# Overview of maximum atomic spin moments in crystals of the CsCl type

The values of maximum atomic spin moments shown here for 8 crystals of the CsCl type come from PBE calculations carried out in GPAW with local orbitals. Unlike the other columns, the mean atomic mass comes straight from the formula rather than from the calculations.

```
crystal	max. spin moment of an atom (μB)	mean atomic mass (u)
CoSi	0.6	44
AlFe	0.7	41
CoGe	0.8	66
FeCo	2.7	57
FeRh	3.1	79
MnZn	3.3	60
MnHg	3.7	128
MnAu	3.8	126
```

There is a general tendency here: where the maximum atomic spin moment is larger, the mean atomic mass is usually higher as well. This does not hold for AlFe and CoSi. The maximum atomic spin moment of AlFe is larger (0.7 μB against 0.6 μB), but its mean atomic mass of 41 u is lower than the 44 u of CoSi.